**Change in volume per atom, maximum gap near the Fermi level and maximum atomic spin moment of point defects in crystals that contain oxygen**

The data set covers 17 point defects in crystals that contain oxygen. For each of them the table gives the change in volume per atom, maximum gap near the Fermi level and maximum atomic spin moment, calculated with r2SCAN in the unnamed code.

```
crystal    crystal structure                      defect  change in volume (%)  max. gap near the Fermi level (eV)  max. spin moment of an atom (μB)
Si2GeO6                   C2                      25% Ga                  3.05                                4.81                              0.22
LaNbO4                I4_1/a  Hf-doped, cell of 48 atoms                  0.09                                4.49                              0.12
LaAlO3                  R-3c  Zn-doped, cell of 70 atoms                  0.96                                4.31                              0.12
ZrO2                  P2_1/c                    6.25% Lu                  0.77                                4.06                              0.11
Li2O            antifluorite  As-doped, cell of 48 atoms                  7.44                                3.46                              0.35
AlGaO3                   R32  Hg-doped, cell of 40 atoms                  3.69                                3.33                              0.18
HfO2                P4_2/nmc                      25% Co                 -1.89                                2.26                              3.16
TiO2                I4_1/amd  La-doped, cell of 30 atoms                  7.59                                2.24                              0.20
SnO2                    Pbcn                    12.5% Mn                 -3.00                                2.22                              2.67
GeNi2O4               spinel  Al-doped, cell of 28 atoms                 -0.29                                1.84                              1.63
LiNbO3                   R-3  Ru-doped, cell of 40 atoms                 -0.91                                1.77                              1.66
ScFeBi2O6                 R3                    16.7% Cl                 21.33                                1.62                              3.29
MgZnO2                  P3m1  Cu-doped, cell of 48 atoms                 -0.04                                1.17                              0.62
SrTiO3                I4/mcm  Co-doped, cell of 40 atoms                 -0.35                                1.10                              3.27
MgO                rock salt                    12.5% Au                  7.55                                0.69                              0.49
WO3                   P6/mmm                    11.1% Cu                  0.18                                0.39                              1.13
BiFeO3                   R3c   P-doped, cell of 30 atoms                  4.87                                0.23                              3.75
```

On the whole, a larger maximum atomic spin moment goes with a smaller maximum gap near the Fermi level in this table. This does not hold for HfO2 with 25% Co and MgO with 12.5% Au: HfO2 with 25% Co has the larger maximum atomic spin moment of the two, 3.16 μB against 0.49 μB, and still the larger maximum gap near the Fermi level, 2.26 eV against 0.69 eV. The maximum atomic spin moment is largest for P-doped BiFeO3, at 3.75 μB, and smallest for ZrO2 with 6.25% Lu, at 0.11 μB.